## Results for point defects in crystals that contain hafnium: maximum atomic spin moment and gap between filled and empty levels

The table lists the calculated maximum atomic spin moment and gap between filled and empty levels of 9 point defects in crystals that contain hafnium. All values were obtained with PBEsol in Quantum ESPRESSO.

\begin{tabular}{lrrrr}
\hline
crystal & crystal structure & defect & max. spin moment of an atom (μB) & gap between filled and empty levels (eV) \\
\hline
HfO2 & P2\_1/c & 25\% Y & 0.2 & 0.00 \\
HfGe5N8 & I-4 & Ga-doped, cell of 28 atoms & 0.1 & 0.00 \\
Sr2HfTiO6 & I4/m & 16.7\% N & 0.5 & 0.00 \\
Ba3Hf2SnO9 & P4/mmm & 11.1\% N & 0.6 & 0.00 \\
Hf2GeO6 & C222 & In-doped, cell of 36 atoms & 0.1 & 0.00 \\
Hf2TiVO8 & Cm & 4.17\% N & 0.7 & 0.02 \\
HfSi2SnO8 & I-4m2 & Sb-doped, cell of 36 atoms & 0.2 & 0.13 \\
Hf3TiO8 & P-43m & Cu-doped, cell of 48 atoms & 1.0 & 0.20 \\
HfSn3O8 & C222 & 12.5\% N & 0.7 & 0.88 \\
\hline
\end{tabular}

Among the crystals in the table, 3 contain titanium. Their mean maximum atomic spin moment is 0.7 μB, while that of the others is 0.3 μB. The gaps between filled and empty levels and maximum atomic spin moments in the table are broadly correlated: crystals with a larger gap between filled and empty levels mostly show a larger maximum atomic spin moment. An exception to this trend is Sb-doped HfSi2SnO8: its gap between filled and empty levels is larger than that of Ba3Hf2SnO9 with 11.1% N (0.13 eV vs 0.00 eV), yet its maximum atomic spin moment is smaller (0.2 μB vs 0.6 μB).